# Results for point defects in crystals that contain tantalum: maximum atomic spin moment and gap between filled and empty levels

Here we summarize PBEsol calculations in Quantum ESPRESSO 7.5 of the maximum atomic spin moment and gap between filled and empty levels for 6 point defects in crystals that contain tantalum.

| crystal | crystal structure | defect | max. spin moment of an atom (μB) | gap between filled and empty levels (eV) |
|---|---|---|---|---|
| LaMg2TaO6 | R-3 | Ba-doped, cell of 40 atoms | 0.1 | 0.00 |
| Rb2KTaO8 | I-42m | Rb vacancy, cell of 23 atoms | 0.1 | 0.00 |
| Y2TaNbO8 | C2 | Y vacancy (site 1 of 2), cell of 23 atoms | 0.4 | 0.00 |
| LaYTa2O8 | C2 | Mo-doped, cell of 48 atoms | 0.4 | 0.34 |
| LiTaO3 | R3c | Ba-doped, cell of 40 atoms | 0.5 | 0.48 |
| Ta2O5 | Cmmm | 5% N | 0.6 | 0.62 |

The gap between filled and empty levels and the maximum atomic spin moment tend to move in the same direction here, so crystals with a larger gap between filled and empty levels generally have a larger maximum atomic spin moment.